I ran r2SCAN calculations in GPAW 26.7.0 for 9 crystals that contain fluorine. The table gives their band gap and maximum atomic spin moment. I took structures that had already been relaxed with PBEsol. The mean atomic mass was not calculated. It is read off from the formula of each crystal.

```
crystal          structure  band gap (eV)  max. spin moment of an atom (μB)  mean atomic mass (u)
MnF2                rutile          1.531                              4.53                 30.98
KCrF3     cubic perovskite          0.000                              3.58                 29.62
Cs2MnHF5              I4mm          3.741                              2.88                 46.31
CsRbMnF6             F-43m          3.681                              2.78                 43.03
CsKMnF6              F-43m          3.678                              2.78                 37.88
Cs2MnF6              Fm-3m          3.684                              2.77                 48.31
MgMoF6                 R-3          0.000                              1.73                 29.28
CdMoF6                 R-3          0.565                              1.69                 40.29
K2IrF6               P-3m1          0.346                              0.75                 42.71
```

Crystals with a larger band gap mostly have a higher mean atomic mass as well. It is a tendency, not a strict rule. Compare MnF2 with K2IrF6. MnF2 has the larger band gap of the two, 1.531 eV against 0.346 eV. Its mean atomic mass is still lower, 30.98 u against 42.71 u. The 4 crystals that contain caesium have a mean band gap of 3.696 eV. The others average 0.488 eV.